Crystals of space group P3m1, calculated minimum direct gaps

The minimum direct gaps of 10 crystals of space group P3m1 were calculated with r2SCAN+D3(BJ), using GPAW, and are given in the table. Geometries come from an earlier relaxation with r2SCAN. Mean atomic mass is not a calculated result. It follows from the formula.

| crystal | mean atomic mass (u) | minimum direct gap (eV) |
|---|---|---|
| ZnCdHgSe3 | 102.5 | 0.4 |
| Ga5InAs6 | 76.1 | 0.5 |
| Cd4Te2SeS | 102.0 | 0.6 |
| AlGa2Sb3 | 88.6 | 0.7 |
| ZnCdHgS3 | 79.1 | 0.9 |
| Ga5InN6 | 45.6 | 1.1 |
| Ga5InP6 | 54.1 | 1.5 |
| Zn2SeS | 60.4 | 2.0 |
| MgZn2SeS2 | 49.7 | 2.3 |
| Al3As2P | 43.6 | 2.7 |

The largest minimum direct gap belongs to Al3As2P (2.7 eV), the smallest minimum direct gap to ZnCdHgSe3 (0.4 eV). On the whole, mean atomic mass runs against minimum direct gap: the larger the minimum direct gap, the lower the mean atomic mass, with exceptions. One exception: the minimum direct gap of AlGa2Sb3 is larger than that of Ga5InAs6, 0.7 eV against 0.5 eV, yet its mean atomic mass, 88.6 u, is higher than 76.1 u. Zn2SeS and Ga5InN6 give another counterexample. The minimum direct gap of Zn2SeS, 2.0 eV, is larger than the 1.1 eV of Ga5InN6, while the mean atomic mass of Zn2SeS, 60.4 u, is higher than the 45.6 u of Ga5InN6.